I calculated the shear modulus and volume per atom of 6 crystals that contain magnesium with CHGNet 0.3.0 in the chgnet package, and the results are in the table below.

\begin{tabular}{lrr}
\hline
crystal & shear modulus (GPa) & volume per atom (Å³) \\
\hline
MgAg3 (Cu3Au type) & 13.7 & 18.134 \\
NaMgVO4 (Cmcm) & 33.5 & 12.448 \\
Mg3Sc (Cu3Au type) & 10.0 & 23.086 \\
NaLiMg2V2O8 (Amm2) & 24.8 & 11.933 \\
LuMg (CsCl type) & 8.2 & 25.966 \\
MgZr3 (Cu3Au type) & 7.7 & 22.560 \\
\hline
\end{tabular}

The volume per atom ranges from 11.933 Å³ for NaLiMg2V2O8 to 25.966 Å³ for LuMg. Crystals with a larger volume per atom mostly have a lower shear modulus. NaMgVO4 and NaLiMg2V2O8 go against this. The volume per atom of NaMgVO4 is larger (12.448 Å³ against 11.933 Å³), but its shear modulus is higher than that of NaLiMg2V2O8 (33.5 GPa against 24.8 GPa).